Here we have 10 point defects in crystals that contain tungsten. For each one the table gives the defect formation energy and density of states near the Fermi level. These are calculated values, from PBE+D3(BJ) runs in VASP.

```
crystal      crystal structure                                            defect  defect formation energy (eV)  DOS within 0.4 eV of the Fermi level (states/eV per atom)
NbW2MoSe8                 Pmm2         W vacancy (site 2 of 2), cell of 23 atoms                          4.76                                                       0.64
VWSe4                    P-6m2                       W vacancy, cell of 23 atoms                          4.77                                                       0.58
NbW3S8                    Pmm2         W vacancy (site 3 of 3), cell of 23 atoms                          6.42                                                       0.56
NbWSe4                   P-6m2                Se-on-W antisite, cell of 24 atoms                          4.17                                                       0.54
V2W2Te3S5                   Cm         V vacancy (site 2 of 2), cell of 23 atoms                          4.06                                                       0.52
TaWSeS3                   P3m1                 S-on-W antisite, cell of 24 atoms                          5.29                                                       0.51
W3MoTe8                     Pm        Te vacancy (site 1 of 8), cell of 23 atoms                          2.51                                                       0.36
TaW2SnSe3S5               P3m1        Se vacancy (next to 3 W), cell of 47 atoms                          3.29                                                       0.33
VWSe2S2                   P3m1  Se-on-S antisite (next to 3 V), cell of 24 atoms                          0.50                                                       0.29
NbW2MoS8                  P3m1         S vacancy (site 7 of 8), cell of 35 atoms                          3.58                                                       0.20
```

There is a trend here. As the density of states near the Fermi level goes up, the defect formation energy tends to go up too. Expect some exceptions. Not every pair follows the trend. For the W vacancy in NbW2MoSe8 the density of states near the Fermi level is 0.64 states/eV per atom and the defect formation energy is 4.76 eV. For the W vacancy in NbW3S8 they are 0.56 states/eV per atom and 6.42 eV. So the W vacancy in NbW2MoSe8 has the higher density of states near the Fermi level, but its defect formation energy is lower.

We see the same kind of exception for the Se-on-W antisite in NbWSe4 and the S-on-W antisite in TaWSeS3. The density of states near the Fermi level is higher for the Se-on-W antisite in NbWSe4 (0.54 states/eV per atom) than for the S-on-W antisite in TaWSeS3 (0.51 states/eV per atom). The defect formation energy does not follow. It is lower for the Se-on-W antisite in NbWSe4 (4.17 eV) than for the S-on-W antisite in TaWSeS3 (5.29 eV). In this set, the W vacancy in NbW2MoSe8 has the highest density of states near the Fermi level: 0.64 states/eV per atom. The S vacancy in NbW2MoS8 lies at the other end, with 0.20 states/eV per atom. Compare two groups. Group one: the 6 crystals that contain sulfur, with a mean density of states near the Fermi level of 0.40 states/eV per atom. Group two: the rest, with 0.53 states/eV per atom. The defects are neutral. Their energies are for atoms exchanged with the pure elements.